For 11 films that contain indium, the mean nearest-neighbour distance, surface energy and work function were calculated with PBEsol, using GPAW. The results are given in the following table.

| crystal | crystal structure | film | mean nearest-neighbour distance (Å) | surface energy (J/m²) | work function (eV) |
|---|---|---|---|---|---|
| InPbTe2(110) | P4/mmm | 6.3 Å | 2.996 | 0.2 | 4.23 |
| InBi(110) | zinc blende | 7.1 Å | 2.904 | 0.4 | 4.26 |
| InSb2P3(11-20) | P-6m2 | 4.6 Å | 2.567 | 0.4 | 4.65 |
| In2Bi(11-20) | P-6m2 | 10.9 Å | 3.161 | 0.4 | 4.08 |
| InAuSb2(11-20) | P3m1 | 4.3 Å | 2.662 | 0.4 | 4.86 |
| InC(0001) | P6_3/mmc | 12.5 Å | 2.223 | 0.5 | 4.44 |
| InAuSn2(110) | P4/mmm | 4.8 Å | 2.994 | 0.5 | 4.27 |
| Na2Li4InSb(10-10) | R-3m | 5.6 Å | 2.825 | 0.5 | 2.94 |
| Al3InAs4(100) | I4/mmm | 8.1 Å | 2.589 | 0.5 | 4.73 |
| AlInCu(110) | Fmmm | 4.4 Å | 2.579 | 1.0 | 4.32 |
| Ti3In(0001) | P6_3/mmc | 9.5 Å | 2.782 | 1.9 | 4.33 |

A larger work function mostly goes together with a smaller mean nearest-neighbour distance in this table. Compared with InC(0001), InAuSb2(11-20) has a larger work function, 4.86 eV against 4.44 eV. Its mean nearest-neighbour distance, however, is larger: 2.662 Å against 2.223 Å. Likewise, InPbTe2(110) has the larger work function when compared with Na2Li4InSb(10-10), with 4.23 eV against 2.94 eV. Its mean nearest-neighbour distance is nevertheless larger: 2.996 Å for InPbTe2(110) and 2.825 Å for Na2Li4InSb(10-10).